# Computed net spin moment per atom and band gap for sheets that contain chlorine

Calculated net spin moment per atom and band gap (method PBE, code Quantum ESPRESSO) are tabulated for 8 sheets that contain chlorine.

```
crystal	net moment per atom (μB)	band gap (eV)
CrI2Cl	0.75	1.2
Cr2I5Cl	0.75	1.2
MnCl2	1.67	1.8
MgCuCl4	0.17	0.0
FeCl3	0.00	0.8
MgMnCl4	0.83	2.0
Cr2ICl5	0.75	1.4
VAsCl	0.34	0.0
```

The net spin moment per atom ranges from 0.00 μB for FeCl3 to 1.67 μB for MnCl2. Across the table, band gap and net spin moment per atom largely rise together. FeCl3 and VAsCl do not follow this: FeCl3 has the larger band gap (0.8 eV against 0.0 eV), but its net spin moment per atom is smaller (0.00 μB against 0.34 μB).